# On the ionisation energy and electron affinity of films with (110) faces

In the table that follows, 10 films with (110) faces are listed together with their ionisation energy and electron affinity. These values were not measured but calculated, with revPBE in GPAW. Before these calculations, the structures had been relaxed with a different method, PBE.

```
crystal       crystal structure    film  ionisation energy (eV)  electron affinity (eV)
TiPtSi(110)        half-Heusler   8.3 Å                   4.035                    3.91
CuBr(110)           zinc blende  10.1 Å                   4.358                    3.37
AlCuTe2(110)              I-42d   6.5 Å                   4.868                    4.47
SiO2(110)                C222_1  13.2 Å                   5.997                    4.31
GaSb(110)           zinc blende  13.2 Å                   4.272                    3.76
PbTe(110)             rock salt   9.3 Å                   4.697                    3.70
CdTe(110)           zinc blende   7.0 Å                   5.181                    3.56
GaCuS2(110)               I-42d   3.8 Å                   5.656                    3.48
CdSe(110)           zinc blende  13.2 Å                   5.626                    4.43
GaP(110)            zinc blende  11.7 Å                   5.288                    4.01
```

Across these crystals, the electron affinity did not follow the ionisation energy in any recognisable way. The crystals GaCuS2(110) and CdSe(110) had nearly the same ionisation energy, 5.656 eV and 5.626 eV, but clearly different values of the electron affinity: 3.48 eV and 4.43 eV.